The table lists the formation energy and c-axis phonon-limited resistivity at 300 K of 8 crystals of two elements, all calculated with r2SCAN in the unnamed plane-wave code.

```
crystal,formation energy (eV/atom),c-axis phonon-limited resistivity at 300 K (μΩ cm)
HfP (P6_3/mmc),-1.437,42.0
ScCu2 (I4/mmm),-0.260,14.6
IrO2 (rutile),-0.948,12.5
Pd5Pt3 (R-3m),-0.032,11.9
InAu5 (R32),-0.096,9.8
Al5Pd (I4/mcm),-0.311,9.7
WMo2 (P4/mmm),-0.005,6.6
TaMo5 (P4/mmm),-0.093,6.0
```

The formation energy ranges from -1.437 eV/atom for HfP to -0.005 eV/atom for WMo2. The formation energy and the c-axis phonon-limited resistivity at 300 K tend to move in opposite directions: a higher formation energy usually comes with a lower c-axis phonon-limited resistivity at 300 K. The tendency does not hold for Pd5Pt3 and Al5Pd. The formation energy of Pd5Pt3 is higher (-0.032 eV/atom against -0.311 eV/atom), but its c-axis phonon-limited resistivity at 300 K is higher (11.9 μΩ cm against 9.7 μΩ cm).